Crystals that contain lead, calculated volume per atom and density

Listed are 10 crystals that contain lead with their volume per atom and density, as calculated with PET-OMAD-S in UPET 0.3.1. Mean atomic masses follow from the chemical formulas and are not results of the calculations.

| crystal | structure | volume per atom (Å³) | density (g/cm³) | mean atomic mass (u) |
|---|---|---|---|---|
| GePb3 | P-4m2 | 36.4 | 7.9 | 173.6 |
| Pb6TeSe2S3 | P4/mmm | 28.1 | 8.0 | 135.4 |
| Zn2Pb2TeSe3 | Pm | 28.0 | 6.8 | 113.7 |
| Pb5Se2S3 | R-3m | 26.8 | 8.0 | 129.0 |
| SiPbS4 | I-4 | 26.3 | 3.8 | 60.6 |
| Si3Ge4Pb | P-43m | 23.4 | 5.2 | 72.7 |
| BePbAsP | R3m | 21.8 | 6.1 | 80.5 |
| PbZrO3 | I4/m | 17.1 | 6.7 | 69.3 |
| SnPbBi2O6 | R32 | 16.6 | 8.4 | 84.0 |
| SiPbC2 | R3m | 14.0 | 7.7 | 64.8 |

The largest volume per atom is found for GePb3 and the smallest volume per atom for SiPbC2, at 36.4 Å³ and 14.0 Å³. Crystals with a larger volume per atom mostly have a higher mean atomic mass. One exception is SiPbS4 compared with SnPbBi2O6: its volume per atom is larger (26.3 Å³ against 16.6 Å³), but its mean atomic mass is lower (60.6 u against 84.0 u). Similar volume per atom does not mean similar mean atomic mass: Pb5Se2S3 and SiPbS4 have 26.8 Å³ and 26.3 Å³, but 129.0 u and 60.6 u.